## Table of band gaps for crystals of space group P4/mmm

The table below lists the band gaps of 17 crystals of space group P4/mmm, calculated with G0W0@PBEsol in VASP. The structures used here come from an earlier relaxation with PBEsol. Keep in mind that the mean atomic mass comes straight from the formula, not from the calculations.

```
crystal    band gap (eV)  mean atomic mass (u)
K2HF                6.87                    25
LiGaO2              2.80                    27
NaLaTi2O6           3.56                    35
Sc2AlInN4           1.92                    36
SrMgO2              3.46                    36
BaSrTi2O6           3.27                    42
BaCaZr2O6           4.83                    46
Sc2BiClO4           3.97                    50
Sc2BiBrO4           3.88                    55
CaHfSO2             3.48                    57
CoNi                0.00                    59
Sc2BiIO4            3.83                    61
SrMgSe2             1.83                    67
CsRbClF             7.48                    68
BaHfSO2             3.17                    76
Ba2TeSe             2.64                   120
Cs3I2Br             5.89                   122
```

Of all the crystals listed, CsRbClF comes out with the largest band gap (7.48 eV), while CoNi has the smallest (0.00 eV). Sorting the crystals by mean atomic mass does not bring any clear order into the band gap.

Not every crystal here has necessarily been made. Calculations like these cannot tell which ones can be, and some exist only on paper.